Density of states near the Fermi level, minimum optical phonon frequency, Fermi velocity and volume per atom of crystals of two elements

We calculated the density of states near the Fermi level, minimum optical phonon frequency, Fermi velocity and volume per atom of 11 crystals of two elements. The method was optPBE-vdW, and the program was VASP.

| crystal | structure | DOS within 0.2 eV of the Fermi level (states/eV per atom) | min. optical phonon at Γ (cm⁻¹) | mean Fermi velocity (×10⁵ m/s) | volume per atom (Å³) |
|---|---|---|---|---|---|
| NiSi2 | fluorite | 0.31 | 284.8 | 7.11 | 13.692 |
| SnSe2 | R3m | 0.44 | 53.0 | 5.90 | 26.050 |
| MnIn2 | P4/mmm | 0.64 | 73.4 | 4.42 | 21.796 |
| FeNi | P4/mmm | 0.65 | 194.7 | 4.43 | 11.389 |
| NbW | Fd-3m | 0.66 | 165.0 | 7.31 | 17.035 |
| TaW | Fd-3m | 0.74 | 158.2 | 6.51 | 17.112 |
| TaS2 | R3m | 0.82 | 218.2 | 2.46 | 20.350 |
| VW | Fd-3m | 0.94 | 184.4 | 4.98 | 14.879 |
| Mn2Al | I4/mmm | 0.96 | 294.9 | 2.07 | 11.621 |
| NbSe2 | R3m | 0.99 | 124.5 | 2.17 | 23.168 |
| NbTe2 | R3m | 1.03 | 93.0 | 2.35 | 28.151 |

The minimum optical phonon frequency ranges from 53.0 cm⁻¹ for SnSe2 to 294.9 cm⁻¹ for Mn2Al. The table shows a trend. When the minimum optical phonon frequency is higher, the volume per atom is mostly smaller. Compare NiSi2 and FeNi: minimum optical phonon frequency 284.8 cm⁻¹ and 194.7 cm⁻¹, volume per atom 13.692 Å³ and 11.389 Å³. Here the crystal with the higher minimum optical phonon frequency has the larger volume per atom, against the trend. In the series VW 184.4 cm⁻¹, NbW 165.0 cm⁻¹, TaW 158.2 cm⁻¹, one element moves down its group. The minimum optical phonon frequency falls at each step.